**Table of mean nearest-neighbour distance, formation energy and density for crystals of space group I4/mmm**

The following 11 crystals of space group I4/mmm are shown with mean nearest-neighbour distance, formation energy and density. The calculations used SevenNet-0 and were run in SevenNet. The mean atomic mass is fixed by the formula. It is not an output of the calculations.

```
crystal	mean atomic mass (u)	mean nearest-neighbour distance (Å)	formation energy (eV/atom)	density (g/cm³)
Ca4Bi2O	84.9	2.729	-1.533	5.2
BaCu2As2	82.9	2.690	-0.535	6.6
EuPd2Si2	84.2	2.615	-0.839	7.7
Fe2NiPt	91.4	2.579	-0.115	12.1
YNi2Si2	52.5	2.455	-0.872	5.8
K2CaH4	17.5	2.358	-0.346	1.5
Ba2NbO4	61.7	2.253	-2.749	6.1
Hf2SnO6	63.5	2.209	-2.804	9.5
Hf2GeO6	58.4	2.160	-2.663	9.3
Ca2NbO4	33.9	2.080	-2.744	4.0
Ta2O5	63.1	1.922	-2.783	5.4
```

Fe2NiPt has the highest formation energy in the table, −0.115 eV/atom. Hf2SnO6 has the lowest formation energy, −2.804 eV/atom. A higher formation energy goes with a larger mean nearest-neighbour distance in most cases here.

This does not hold for K2CaH4 and Ca4Bi2O. K2CaH4 has the higher formation energy of the two, −0.346 eV/atom against −1.533 eV/atom. Its mean nearest-neighbour distance of 2.358 Å is smaller than the 2.729 Å of Ca4Bi2O. Fe2NiPt against BaCu2As2 is a further exception. For Fe2NiPt the formation energy is −0.115 eV/atom, for BaCu2As2 it is −0.535 eV/atom, so Fe2NiPt has the higher formation energy. The mean nearest-neighbour distance of Fe2NiPt is 2.579 Å, which is smaller than 2.690 Å. Crystals that contain oxygen, 6 of them, have a mean formation energy of −2.546 eV/atom. The remaining ones have a mean of −0.541 eV/atom.